**Crystals of two elements: volume per atom, elastic constant C44, Debye temperature and elastic constant C12**

The following volume per atom, elastic constant C44, Debye temperature and elastic constant C12 values were obtained from GPAW calculations with LDA. The set comprised 11 crystals of two elements.

| crystal | volume per atom (Å³) | C44 (GPa) | elastic Debye temperature (K) | C12 (GPa) |
|---|---|---|---|---|
| Sr2Hg (I4/mmm) | 35.259 | 14.8 | 162.49 | 15.10 |
| HgS (zinc blende) | 24.690 | 24.5 | 163.09 | 61.71 |
| NiGe (CsCl type) | 12.192 | 15.7 | 202.35 | 157.37 |
| CaIn (CsCl type) | 26.025 | 44.3 | 249.87 | 36.74 |
| Ta3Nb (P4/mmm) | 17.165 | 59.0 | 258.86 | 175.54 |
| SnSe (rock salt) | 25.362 | 19.8 | 261.47 | 10.73 |
| Ge3As4 (P-43m) | 22.144 | 40.4 | 288.15 | 42.23 |
| CoBi (NiAs type) | 17.443 | 89.5 | 293.04 | 97.35 |
| ZnO (wurtzite) | 11.223 | 38.6 | 403.57 | 139.09 |
| RuGe (P2_13) | 13.798 | 124.7 | 408.50 | 169.77 |
| AlRh (CsCl type) | 12.932 | 118.9 | 488.92 | 171.12 |

- In most cases, the crystals with the larger volume per atom showed the lower elastic constant C12.
- Ta3Nb and ZnO went against this trend. Ta3Nb had the larger volume per atom of the two (17.165 Å³ against 11.223 Å³), yet its elastic constant C12 was higher: 175.54 GPa against 139.09 GPa.
- Of all entries, Ta3Nb had the highest elastic constant C12 (175.54 GPa) and SnSe the lowest (10.73 GPa).
- Similar volume per atom did not mean similar elastic constant C12 here: Ta3Nb and CoBi had 17.165 Å³ and 17.443 Å³, but 175.54 GPa and 97.35 GPa.